**Point defects in crystals that contain sulfur, substitution energy and density of states near the Fermi level**

This page lists the substitution energy and density of states near the Fermi level of 6 point defects in crystals that contain sulfur. I calculated all values with r2SCAN in VASP 6.6.1.

| crystal | crystal structure | defect | substitution energy (eV) | DOS within 0.4 eV of the Fermi level (states/eV per atom) |
|---|---|---|---|---|
| Hf3Te2Se2S2 | – | Bi-doped, sheet, cell of 27 atoms | 1.9 | 0.143 |
| Cu3AsS4 | I-42m | Bi-doped, cell of 32 atoms | 1.7 | 0.276 |
| Re3SnTe4S4 | R3m | P-doped, cell of 48 atoms | 0.7 | 0.403 |
| KCu4S3 | P4/mmm | Ba-doped, cell of 32 atoms | -2.1 | 0.436 |
| Hf2S | P6_3/mmc | Nb-doped, cell of 24 atoms | 1.0 | 0.498 |
| PaSO | half-Heusler | N-doped, cell of 24 atoms | -3.3 | 1.247 |

Where the density of states near the Fermi level is higher, the substitution energy is usually lower. One exception is Nb-doped Hf2S: its density of states near the Fermi level is higher than that of P-doped Re3SnTe4S4 (0.498 states/eV per atom against 0.403 states/eV per atom), yet its substitution energy is higher (1.0 eV against 0.7 eV). Of all entries, N-doped PaSO has the highest density of states near the Fermi level, at 1.247 states/eV per atom, and Bi-doped Hf3Te2Se2S2 has the lowest, at 0.143 states/eV per atom. The defect energies assume neutral defects and atoms taken from or given to the pure elements.